# Computed densities of states near the Fermi level of crystals that contain arsenic

VASP was used to compute the densities of states near the Fermi level of 9 crystals that contain arsenic with LDA. The table collects the results. The structures themselves were not relaxed here. That was done before, with PBE. The mean atomic mass is bookkeeping. It follows from the formula of each crystal.

```
crystal     structure  DOS within 0.2 eV of the Fermi level (states/eV per atom)  mean atomic mass (u)
B4AsPN2           R3m                                                       0.06                 22.14
Ga4AsP2N          R3m                                                       0.07                 53.72
AlBAs2           C2/m                                                       0.12                 46.91
Ga2AsN            R3m                                                       0.15                 57.09
CaAl2GaAs        P3m1                                                       0.23                 47.74
Mg2Sn2As3         R3m                                                       0.33                 72.97
Cd2BiAsTe6       P31m                                                       0.58                127.43
VAs              Pnma                                                       0.62                 62.93
Cd2BiAsSe6       P31m                                                       0.69                 98.25
```

The density of states near the Fermi level ranges from 0.06 states/eV per atom for B4AsPN2 up to 0.69 states/eV per atom for Cd2BiAsSe6. There is a clear trend. A higher density of states near the Fermi level tends to come with a higher mean atomic mass. A few crystals may break it. AlBAs2 and Ga4AsP2N go against the trend. The density of states near the Fermi level is 0.12 states/eV per atom for AlBAs2 and 0.07 states/eV per atom for Ga4AsP2N. But the mean atomic mass is 46.91 u for AlBAs2 and 53.72 u for Ga4AsP2N, so it is lower for AlBAs2. On average, the density of states near the Fermi level is 0.09 states/eV per atom for the 3 crystals that contain nitrogen, and 0.43 states/eV per atom for the others.